### Crystals of space group I-42d that contain phosphorus: maximum zone-centre phonon frequency without LO shift, lattice parameter a and density

For 8 crystals of space group I-42d that contain phosphorus, we compute the maximum zone-centre phonon frequency without LO shift, lattice parameter a and density with MACE-MPA-0, using MACE 0.3.16, and collect the results in the table below.

```
crystal	max. phonon at Γ, no LO shift (cm⁻¹)	a (Å)	density (g/cm³)
BeSnP2	510.1	5.408	3.9
CuSnP2	277.0	5.562	4.6
ZnSnP2	324.1	5.723	4.4
MgGeP2	339.8	5.786	3.0
CdGeP2	321.0	5.844	4.4
MgSnP2	343.1	5.922	3.4
CdSnP2	313.9	6.009	4.6
Y2AsPO8	1076.4	8.602	2.1
```

As a rule, the table shows a lower maximum zone-centre phonon frequency without LO shift for crystals whose density is higher. BeSnP2 does not follow this trend. Its density is higher than that of MgGeP2 (3.9 g/cm³ against 3.0 g/cm³), but its maximum zone-centre phonon frequency without LO shift is higher (510.1 cm⁻¹ against 339.8 cm⁻¹). The maximum zone-centre phonon frequency without LO shift ranges from 277.0 cm⁻¹ for CuSnP2 up to 1076.4 cm⁻¹ for Y2AsPO8. If we split the table, the 5 crystals that contain tin reach a mean maximum zone-centre phonon frequency without LO shift of 353.6 cm⁻¹, and the rest reach 579.1 cm⁻¹.